Calculated maximum gap near the Fermi level and maximum atomic spin moment of phosphorus-doped crystals that contain oxygen

Calculated values of maximum gap near the Fermi level and maximum atomic spin moment are given below for 8 phosphorus-doped crystals that contain oxygen. All were obtained with mBJ using VASP. The calculations were performed on structures previously relaxed at the r2SCAN level.

```
crystal    crystal structure                     defect  max. gap near the Fermi level (eV)  max. spin moment of an atom (μB)
ScZnGaO4                 R3m  P-doped, cell of 28 atoms                                 1.9                              0.44
NaO                    P-62m  P-doped, cell of 36 atoms                                 3.1                              0.37
LiCrO2                  R-3m  P-doped, cell of 28 atoms                                 1.4                              2.73
AlInO3              P6_3/mmc  P-doped, cell of 30 atoms                                 2.3                              0.40
SiGeO4                C222_1  P-doped, cell of 24 atoms                                 4.4                              0.42
GeSn3O8                 Pmmm  P-doped, cell of 24 atoms                                 1.3                              0.45
SiGeSn2O8               Immm  P-doped, cell of 24 atoms                                 1.8                              0.51
SnO2                I4_1/amd  P-doped, cell of 30 atoms                                 2.2                              0.48
```

The largest maximum atomic spin moment in the table is found for P-doped LiCrO2 (2.73 μB), the smallest for P-doped NaO (0.37 μB). The maximum atomic spin moment is mostly smaller where the maximum gap near the Fermi level is larger. Against this trend, the maximum atomic spin moment of P-doped SiGeSn2O8 (0.51 μB) is larger than that of P-doped GeSn3O8 (0.45 μB), even though the maximum gap near the Fermi level of P-doped SiGeSn2O8 (1.8 eV) is larger than that of P-doped GeSn3O8 (1.3 eV).